Crystals that contain selenium: minimum optical phonon frequency and mean nearest-neighbour distance

The table lists minimum optical phonon frequency and mean nearest-neighbour distance for 6 crystals that contain selenium, calculated with PET-MAD-S 1.6 in UPET 0.3.1.

| crystal | structure | min. optical phonon at Γ (cm⁻¹) | mean nearest-neighbour distance (Å) |
|---|---|---|---|
| Zn4Te3Se | I-42m | 63.49 | 2.5423 |
| GaCuTeSe | I2_12_12_1 | 56.51 | 2.4739 |
| Al3InSe4 | Pm-3m | 53.41 | 2.7714 |
| Pb4TeSe3 | Pm-3m | −35.07 | 3.1443 |
| AlGaIn2Se4 | I-42m | −37.60 | 2.5901 |
| Sn2Bi2Te4Se | Cm | −69.60 | 2.9642 |

Where the minimum optical phonon frequency is higher, the mean nearest-neighbour distance is usually smaller. Zn4Te3Se and GaCuTeSe go against this: Zn4Te3Se has the higher minimum optical phonon frequency (63.49 cm⁻¹ against 56.51 cm⁻¹), yet its mean nearest-neighbour distance is larger, 2.5423 Å against 2.4739 Å.

Phonon table: negative frequencies stand for imaginary ones. Where they appear, the structure is not stable in this arrangement.